Band gap and bulk modulus for crystals that contain nitrogen

The table below lists the band gap and bulk modulus of 8 crystals that contain nitrogen, calculated with LDA in the unnamed code. For clarity, the mean atomic mass is derived from the formula and is not a calculated result.

| crystal | structure | band gap (eV) | mean atomic mass (u) | bulk modulus (GPa) |
|---|---|---|---|---|
| TaN | P-6m2 | 0.00 | 97.5 | 381 |
| LaN | P6_3mc | 0.93 | 76.5 | 91 |
| BN | Cm | 1.38 | 12.4 | 183 |
| LiGeN | P6_3mc | 1.51 | 31.2 | 77 |
| AlSiCN | P3m1 | 3.27 | 20.3 | 218 |
| AlN | P6_3/mmc | 3.62 | 20.5 | 223 |
| KCSN | Pbcm | 3.70 | 24.3 | 24 |
| AlN | Fm-3m | 4.71 | 20.5 | 277 |

Of the crystals listed, TaN has the highest bulk modulus, at 381 GPa, while KCSN has the lowest, at 24 GPa. The bulk modulus and the band gap vary largely independently of each other in these data.

One should expect LDA band gaps to come out smaller than measured band gaps.